Calculated effective electron mass and band gap of crystals that contain tellurium

For 10 crystals that contain tellurium, the effective electron mass and band gap were calculated with PBE+D3(BJ), using CP2K 2026.2, and the results are collected in the table. Before these calculations, the crystal structures had been relaxed with PBE. The mean atomic mass in the table is not a calculated result but follows directly from the formula.

| crystal | electron mass (mₑ) | mean atomic mass (u) | band gap (eV) |
|---|---|---|---|
| ZnCd3Te2Se2 (Cmm2) | 0.1 | 101.97 | 0.462 |
| Zn5Te2Se2S (R3m) | 0.1 | 77.21 | 0.355 |
| Zn5TeSe2S2 (I-4m2) | 0.1 | 67.66 | 0.978 |
| Mg3CdTe2Se2 (Cmm2) | 0.1 | 74.81 | 1.309 |
| K6MgTe4 (P6_3mc) | 0.3 | 69.94 | 1.923 |
| K6HgTe4 (P6_3mc) | 0.3 | 85.96 | 1.308 |
| Cd3Pb3Te4Se2 (P3m1) | 0.3 | 135.60 | 0.529 |
| TeSeO6 (P2_1/c) | 0.6 | 37.82 | 0.786 |
| Te3SeO12 (P-1) | 0.7 | 40.86 | 0.796 |
| TeSe3O12 (P-1) | 0.7 | 34.78 | 0.664 |

No crystal here exceeds K6MgTe4 in band gap, which reaches 1.923 eV, and none falls below Zn5Te2Se2S, which comes to 0.355 eV. Between the band gap and the mean atomic mass, no consistent trend can be seen here. Splitting the table into the 3 crystals that contain zinc and the rest gives mean band gap values of 0.598 eV and 1.045 eV.